The table covers 7 crystals of space group Pm-3m. For each one it lists the transverse speed of sound, bulk modulus and density, as calculated in the chgnet package with CHGNet 0.3.0.

```
crystal  transverse speed of sound (km/s)  bulk modulus (GPa)  density (g/cm³)
Hf4CN3                               2.21              257.81             13.4
LaRh3B                               1.41              153.63              9.6
NdRh3B                               1.64              151.80              9.9
Sr3BiN                               1.16               32.33              5.6
Sr3BiP                               1.36               27.83              4.4
KNa3H4                               2.55               27.21              1.5
Sr3BiAs                              1.48               26.53              4.6
```

As a rule, the crystals with a higher bulk modulus also have a higher density, though the rule is not strict. A counterexample is LaRh3B, which has a higher bulk modulus than NdRh3B (153.63 GPa against 151.80 GPa) and still a density that is lower (9.6 g/cm³ against 9.9 g/cm³). If we sort the table by bulk modulus, Hf4CN3 comes out on top with 257.81 GPa and Sr3BiAs at the bottom with 26.53 GPa. Here is a clean trend down a group: Sr3BiN 32.33 GPa, Sr3BiP 27.83 GPa, Sr3BiAs 26.53 GPa. The bulk modulus falls with each step. If we split the table, the 3 crystals that contain strontium average 28.90 GPa in bulk modulus, and the rest average 147.61 GPa.